Computed longitudinal speed of sound, elastic constant C11 and lattice parameter a of selected crystals with the Heusler structure

The longitudinal speed of sound, elastic constant C11 and lattice parameter a of 12 crystals with the Heusler structure were computed with UPET, using PET-OMAD-S, and are shown in the following table.

| crystal | longitudinal speed of sound (km/s) | C11 (GPa) | a (Å) |
|---|---|---|---|
| LiPd2Si | 4.9 | 164.4 | 5.866 |
| Al2NiMo | 5.9 | 204.4 | 5.972 |
| HfGaNi2 | 4.3 | 196.7 | 6.005 |
| NbAlCu2 | 5.0 | 157.2 | 6.041 |
| LiAl2Pd | 5.7 | 123.4 | 6.047 |
| HfZnCu2 | 4.1 | 157.7 | 6.090 |
| NbAlRu2 | 6.5 | 402.3 | 6.123 |
| TiTaRu2 | 5.3 | 316.3 | 6.192 |
| LiTiAg2 | 4.2 | 104.5 | 6.325 |
| TiTaMo2 | 4.6 | 259.8 | 6.328 |
| LuPd2Pb | 3.3 | 119.6 | 6.721 |
| KLi2Sb | 3.8 | 55.1 | 7.109 |

The elastic constant C11 ranges from 55.1 GPa for KLi2Sb to 402.3 GPa for NbAlRu2. There is a tendency for the elastic constant C11 to be higher when the longitudinal speed of sound is higher. Compare LiAl2Pd with HfGaNi2. The longitudinal speed of sound of LiAl2Pd is higher (5.7 km/s against 4.3 km/s), while its elastic constant C11 is lower (123.4 GPa against 196.7 GPa), contrary to the tendency. We also find the tendency broken for Al2NiMo relative to TiTaRu2. Even though the longitudinal speed of sound of Al2NiMo is higher (5.9 km/s, against 5.3 km/s for TiTaRu2), the computed elastic constant C11 of Al2NiMo, 204.4 GPa, is lower than the 316.3 GPa obtained for TiTaRu2.